Calculations with PBEsol in VASP gave the longitudinal speed of sound, Debye temperature and maximum zone-centre phonon frequency without LO shift of 13 crystals that contain cadmium. These values are collected in the table.

| crystal | structure | longitudinal speed of sound (km/s) | elastic Debye temperature (K) | max. phonon at Γ, no LO shift (cm⁻¹) |
|---|---|---|---|---|
| Cr6CdGe | Pm-3 | 6.48 | 507 | 303.4 |
| CdZnS2 | R3m | 4.67 | 272 | 324.4 |
| In4CdP4Se | R3m | 4.51 | 268 | 322.7 |
| CdPbS2 | R-3m | 3.92 | 234 | 251.0 |
| MgZn2CdSe4 | Pm | 4.12 | 233 | 295.7 |
| Zn3CdTe3Se | P3m1 | 3.66 | 207 | 199.5 |
| Cd3SeS2 | I-4m2 | 3.97 | 204 | 279.9 |
| Cd2SeS | Pmn2_1 | 3.87 | 199 | 283.9 |
| YCdAg2 | Heusler | 3.67 | 198 | 166.7 |
| Zn2CdSb2 | P-3m1 | 3.41 | 192 | 158.8 |
| MgCd3TeSe3 | P3m1 | 3.58 | 178 | 303.5 |
| Cd4Te3S | Pmm2 | 3.38 | 171 | 255.5 |
| HgCdTe2 | P3m1 | 2.94 | 144 | 143.0 |

Crystals with a higher Debye temperature mostly have a higher longitudinal speed of sound as well. Zn3CdTe3Se and Cd2SeS break the tendency. With 207 K, the Debye temperature of Zn3CdTe3Se is higher than the 199 K of Cd2SeS. Its longitudinal speed of sound, 3.66 km/s, is lower than the 3.87 km/s of Cd2SeS. The crystals that contain tellurium number 4. They have a mean longitudinal speed of sound of 3.39 km/s. For the rest it is 4.29 km/s.